For 12 crystals of space group Cm that contain arsenic, the estimated Vickers hardness and Debye temperature have been calculated with SevenNet-l3i5+D3(BJ), using SevenNet 0.13.0. The results are collected in the table below.

| crystal | estimated Vickers hardness (GPa) | elastic Debye temperature (K) |
|---|---|---|
| Al3Ga5As4P4 | 5.2 | 346.2 |
| AlGa4As4P | 4.6 | 300.0 |
| Al3In5As4P4 | 4.5 | 293.7 |
| Al4SbAs3 | 4.0 | 301.1 |
| AlIn4As4P | 3.8 | 248.8 |
| Al3InSbAs3 | 3.7 | 268.3 |
| Al2GaInSbAs3 | 3.7 | 257.6 |
| AlGa2InSbAs3 | 3.6 | 245.6 |
| GaIn5As6 | 3.4 | 222.2 |
| GaIn5SbAs5 | 3.0 | 207.0 |
| GaIn5Sb3As3 | 2.4 | 182.4 |
| GaIn5Sb5As | 2.0 | 161.8 |

The table shows a tendency for estimated Vickers hardness and Debye temperature to increase together, though not without exceptions. The comparison of AlIn4As4P with Al3InSbAs3 runs against this tendency. Although the estimated Vickers hardness of AlIn4As4P is higher, at 3.8 GPa compared with 3.7 GPa, its Debye temperature of 248.8 K is lower than the 268.3 K of Al3InSbAs3. Averaged over the 8 crystals that contain aluminium, the Debye temperature is 282.7 K. For the remaining crystals the mean is 193.3 K. The values of Debye temperature are bounded by those of Al3Ga5As4P4 and GaIn5Sb5As, at 346.2 K and 161.8 K respectively. These calculations leave open whether all of the crystals can actually be made, and some of them have so far existed only on paper.